### Mean nearest-neighbour distance and minimum direct gap across crystals that contain sulfur

We ran PBE calculations in VASP on 14 crystals that contain sulfur, and what you see in the table are the resulting mean nearest-neighbour distance and minimum direct gap.

| crystal | structure | mean nearest-neighbour distance (Å) | minimum direct gap (eV) |
|---|---|---|---|
| La2SO6 | C2/c | 1.891 | 4.9 |
| TiSiS4 | P2 | 2.166 | 1.0 |
| Be4CdTeS4 | R3m | 2.180 | 1.2 |
| LiTaS2 | P6_3/mmc | 2.317 | 0.7 |
| LaTa2AlS8 | C2 | 2.391 | 1.0 |
| GaAgSeS | I2_12_12_1 | 2.420 | 0.6 |
| Zn5Sn2SeS6 | R3m | 2.428 | 0.7 |
| Hf3TiS8 | P-4m2 | 2.503 | 0.4 |
| Zr3TiS8 | Amm2 | 2.515 | 0.5 |
| Cd8SeS7 | P3m1 | 2.575 | 0.7 |
| Ba2MgS3 | P-6 | 2.618 | 1.6 |
| Mg2TeS | R-3m | 2.759 | 1.0 |
| Pb3Se2S | Immm | 3.047 | 0.4 |
| Sr3Se2S | P-6m2 | 3.100 | 2.6 |

If you try to match minimum direct gap against mean nearest-neighbour distance, nothing systematic comes out here.